The table below lists the degree of spin polarisation near the Fermi level, density of states near the Fermi level and net spin moment per atom of 7 crystals that contain sulfur, calculated with PBEsol in CP2K 2026.2. Prior to these calculations, all structures had been relaxed using rev-vdW-DF2. Unlike the other columns, the mean atomic mass is not obtained from the calculations but from the composition.

| crystal | degree of spin polarisation (%) | mean atomic mass (u) | DOS within 0.2 eV of the Fermi level (states/eV per atom) | net moment per atom (μB) |
|---|---|---|---|---|
| VReSe2S2 (P-6m2) | 21.77 | 77 | 0.669 | 0.14 |
| ZrNbVS6 (P3m1) | 34.51 | 47 | 0.430 | 0.12 |
| ReWS4 (P-6m2) | 6.64 | 83 | 0.597 | 0.03 |
| VReTe2S2 (P-6m2) | 23.39 | 93 | 0.662 | 0.14 |
| ZrTiVS6 (P3m1) | 57.99 | 42 | 0.252 | 0.11 |
| VPtS4 (P-3m1) | 71.09 | 62 | 0.348 | 0.18 |
| VWS4 (P-6m2) | 34.40 | 61 | 0.330 | 0.11 |

Of the crystals in the table, VPtS4 has the highest degree of spin polarisation near the Fermi level (71.09 %) and ReWS4 the lowest (6.64 %). The degree of spin polarisation near the Fermi level and the density of states near the Fermi level tend to move in opposite directions: where the degree of spin polarisation near the Fermi level is higher, the density of states near the Fermi level is mostly lower. Comparing VReSe2S2 with ReWS4 gives a counterexample. The degree of spin polarisation near the Fermi level is higher for VReSe2S2 (21.77 % against 6.64 %), while the density of states near the Fermi level is higher (0.669 states/eV per atom against 0.597 states/eV per atom). The mean degree of spin polarisation near the Fermi level is 17.27 % among the 3 crystals that contain rhenium and 49.50 % among those that do not.